Notes on change in volume per atom, distance to the site's neighbours and maximum gap near the Fermi level of point defects in crystals that contain tin

This table holds the change in volume per atom, distance to the site's neighbours and maximum gap near the Fermi level of 10 point defects in crystals that contain tin, calculated with r2SCAN in VASP 6.6.1.

| crystal | crystal structure | defect | change in volume (%) | mean distance to neighbours (Å) | max. gap near the Fermi level (eV) |
|---|---|---|---|---|---|
| Mg2Sn3O8 | P6_3mc | Zn-doped, cell of 26 atoms | 0.0 | 2.0305 | 2.7 |
| HfGeSn2O8 | Immm | Al-doped, cell of 24 atoms | −2.9 | 1.9574 | 2.5 |
| Zn2Sn3O8 | P6_3mc | F-doped, cell of 26 atoms | 1.9 | 2.2354 | 1.7 |
| NaSnN | P6_3mc | 25% Sb | −0.5 | 2.2535 | 0.8 |
| Cu2ZnSnS4 | I-4 | Be-doped, cell of 32 atoms | −1.9 | 2.1538 | 0.6 |
| SnS2 | I4_1/amd | Be-doped, cell of 24 atoms | −0.1 | 2.4263 | 0.6 |
| Si4Ge5Sn | Cm | Ga-doped, cell of 30 atoms | 0.4 | 2.4430 | 0.5 |
| SnC | P6_3mc | 6.25% N | 0.3 | 2.2042 | 0.5 |
| Cu2ZnSnSe4 | I-42m | Pb-doped, cell of 40 atoms | 0.7 | 2.7090 | 0.3 |
| Si3Sn | P-4m2 | 10% Bi | 0.3 | 2.6681 | 0.2 |

On the whole, the distance to the site's neighbours is smaller where the maximum gap near the Fermi level is larger. One pair that does not fit is F-doped Zn2Sn3O8 (maximum gap near the Fermi level 1.7 eV, distance to the site's neighbours 2.2354 Å) and Be-doped Cu2ZnSnS4 (maximum gap near the Fermi level 0.6 eV, distance to the site's neighbours 2.1538 Å). The maximum gap near the Fermi level of F-doped Zn2Sn3O8 is larger, and still its distance to the site's neighbours is larger.